Band gap, ionisation energy and electron affinity in a set of films that contain phosphorus

The table below lists band gap, ionisation energy and electron affinity for 10 films that contain phosphorus, all calculated with TPSS in VASP. Structures came from an earlier relaxation with PBE.

```
crystal          crystal structure                    film  band gap (eV)  ionisation energy (eV)  electron affinity (eV)
Mg2PCl(11-20)                 P3m1                  11.9 Å            1.8                     5.0                    3.25
Ga4SbAsP2(100)                   –  8 Å, Sb at the surface            1.5                     5.2                    3.71
Ga2AsP(100)                      –  8 Å, As at the surface            1.6                     5.4                    3.72
Ga4AsP2N(100)                    –   8 Å, N at the surface            1.5                     5.4                    3.90
Li3PSe4(100)                 I-42m                  14.9 Å            1.5                     5.4                    3.94
In5As2P3(100)                I-4m2                   8.6 Å            1.1                     5.0                    3.97
Al5GaAs4P2(010)                 Cm                  18.0 Å            1.0                     5.3                    4.30
Al2AsP(11-20)                  R3m                  11.9 Å            1.2                     5.6                    4.36
AlP(110)               zinc blende                  15.6 Å            1.3                     5.8                    4.45
ZnSiP2(110)                  I-42d                  17.2 Å            1.0                     5.6                    4.57
```

- By and large, the band gap is smaller for crystals whose electron affinity is larger.
- An exception shows up with AlP(110), whose electron affinity of 4.45 eV is larger than that of In5As2P3(100) (3.97 eV). Its band gap, 1.3 eV, is nonetheless larger than the 1.1 eV of In5As2P3(100).
- Of all entries, ZnSiP2(110) shows the largest electron affinity, 4.57 eV, and Mg2PCl(11-20) the smallest, 3.25 eV.